Crystals of space group I4/mmm: mean nearest-neighbour distance and density

The table lists the mean nearest-neighbour distance and density of 14 crystals of space group I4/mmm, calculated with PET-OMat-S in UPET 0.3.1. The mean atomic mass is not a result of the calculations. It follows from the chemical formula.

```
crystal   mean atomic mass (u)  mean nearest-neighbour distance (Å)  density (g/cm³)
Zr2AlN3                  41.91                               2.1264             6.23
Sr3Ti2O7                 39.22                               2.1287             4.91
Zr2NbO6                  41.26                               2.2003             6.22
TiNi                     53.28                               2.5118             6.53
MnFe3Ni4                 57.16                               2.5142             8.41
Ni3Pd                    70.62                               2.5699             9.77
Mn3Zn                    57.55                               2.5826             7.69
TaNiGe2                  96.23                               2.6861            10.60
ScCu3                    58.90                               2.6971             6.86
Co2NiPt5                143.99                               2.7019            17.00
CdPb4Se5                133.61                               2.9356             7.67
EuMnSb2                 112.60                               2.9958             7.06
Li2In5Ag                 86.98                               3.1316             6.55
LuPb2                   196.46                               3.3168            11.37
```

Of the crystals listed, Co2NiPt5 has the highest density (17.00 g/cm³) and Sr3Ti2O7 the lowest (4.91 g/cm³). The table shows a tendency for the mean atomic mass to rise with the density. Contrary to this tendency, the mean atomic mass of MnFe3Ni4 (57.16 u) is lower than that of Li2In5Ag (86.98 u), even though the density of MnFe3Ni4 (8.41 g/cm³) is higher than that of Li2In5Ag (6.55 g/cm³). The lower density of Li2In5Ag relative to MnFe3Ni4, despite its heavier atoms, follows from its volume per atom: 22.065 Å³ for Li2In5Ag compared with 11.282 Å³ for MnFe3Ni4. The 5 crystals in the table that contain nickel differ in mean density from the others: 10.46 g/cm³ compared with 7.17 g/cm³. Although their density is almost equal, 7.69 g/cm³ for Mn3Zn and 7.67 g/cm³ for CdPb4Se5, the two differ clearly in mean atomic mass: 57.55 u against 133.61 u.